For this report, the effective electron mass, band gap, effective hole mass and formation energy of 9 crystals that contain oxygen were calculated with PBEsol using VASP 6.6.1, and the results are collected in the following table.

```
crystal	electron mass (mₑ)	band gap (eV)	hole mass (mₑ)	formation energy (eV/atom)
BaCdSO (Cmcm)	0.230	1.61	0.61	-1.65
Sn3O4 (P4_2/mbc)	0.291	1.34	1.02	-1.53
Zr2GeSnO8 (Pmm2)	0.288	0.96	1.26	-2.49
SiGe3O8 (C2/m)	0.287	2.24	1.27	-2.03
Li4Ti2SiPbO10 (P-4m2)	1.931	1.82	1.61	-2.39
HfSiSn2O8 (Pm)	0.313	1.90	1.70	-2.40
Lu2CdSiO6 (R-3)	0.384	3.11	1.98	-2.80
ZrHf2SiO8 (Amm2)	1.176	3.46	2.60	-3.22
Sc3AlGa4O12 (P1)	0.358	3.08	4.28	-2.68
```

The two ends of the range of effective electron mass are Li4Ti2SiPbO10, with the largest effective electron mass of 1.931 mₑ, and BaCdSO, with the smallest effective electron mass of 0.230 mₑ. The effective electron mass and the effective hole mass appear to be linked, since a larger effective electron mass generally comes with a larger effective hole mass in this set. An example that breaks the trend is Li4Ti2SiPbO10, whose effective electron mass of 1.931 mₑ is larger than the 0.358 mₑ of Sc3AlGa4O12, but whose effective hole mass of 1.61 mₑ is smaller than the 4.28 mₑ of Sc3AlGa4O12. The same kind of deviation also appears for Sn3O4 and SiGe3O8. Although Sn3O4 has the larger effective electron mass, with 0.291 mₑ compared to 0.287 mₑ for SiGe3O8, its effective hole mass is smaller, at 1.02 mₑ against 1.27 mₑ. The mean effective electron mass of the other crystals is 0.292 mₑ, while the 5 that contain silicon reach a mean of 0.818 mₑ.